**Calculated volume per atom and density across crystals of space group P-3m1**

For 9 crystals of space group P-3m1, the volume per atom and density listed here were calculated with SevenNet-0, using SevenNet. Unlike the other columns, the mean atomic mass comes from the formula, not from the calculations.

```
crystal    volume per atom (Å³)  mean atomic mass (u)  density (g/cm³)
Mg6SeSO4                  12.62                 26.74              3.5
Hf2GeN4                   13.63                 69.38              8.5
TiMnP2                    14.71                 41.19              4.7
ZrMoN2                    10.97                 53.80              8.1
Al3Pd2                    16.26                 58.76              6.0
MnCr2As3                  16.09                 63.95              6.6
ScAlAg2O4                 12.81                 43.96              5.7
Al2GaF9                   12.67                 24.56              3.2
CoAu5Sn6                  22.56                146.34             10.8
```

Crystals with a larger volume per atom mostly have a higher mean atomic mass as well. An exception appears with TiMnP2 and ZrMoN2. Although TiMnP2 has the larger volume per atom (14.71 Å³ against 10.97 Å³), its mean atomic mass of 41.19 u is lower than the 53.80 u of ZrMoN2. Al3Pd2 and Hf2GeN4 likewise run against the tendency, since Al3Pd2 combines a larger volume per atom (16.26 Å³ versus 13.63 Å³ for Hf2GeN4) with a mean atomic mass of 58.76 u, which is lower than the 69.38 u found for Hf2GeN4. Between ZrMoN2 and CoAu5Sn6 lies the full spread in volume per atom, from 10.97 Å³ to 22.56 Å³.